# Estimated Vickers hardness, formation energy and transverse speed of sound for crystals of space group P1 that contain phosphorus

The table below lists the estimated Vickers hardness, formation energy and transverse speed of sound of 7 crystals of space group P1 that contain phosphorus, calculated with PET-MAD-S 1.6 in UPET.

```
crystal        estimated Vickers hardness (GPa)  formation energy (eV/atom)  transverse speed of sound (km/s)
Al2GaAs2P                                   6.3                     -0.5851                             3.316
AlGa2As2P                                   6.4                     -0.5224                             3.119
Al5InSbAs3P2                                5.5                     -0.5204                             3.094
Al2In4SbAs3P2                               4.5                     -0.4059                             2.500
Ga2In4Sb3AsP2                               4.3                     -0.2821                             2.294
AlIn5SbAs3PN                                4.5                     -0.2731                             2.353
Ga4B2Sb5P                                   7.0                     -0.0023                             2.872
```

On the whole, the transverse speed of sound runs against the formation energy: where the formation energy is higher, the transverse speed of sound is usually lower. One departure from the trend: Ga4B2Sb5P has a higher formation energy than Ga2In4Sb3AsP2 (-0.0023 eV/atom versus -0.2821 eV/atom), while its transverse speed of sound is higher (2.872 km/s versus 2.294 km/s). The highest formation energy in the table belongs to Ga4B2Sb5P (-0.0023 eV/atom), and the lowest to Al2GaAs2P (-0.5851 eV/atom).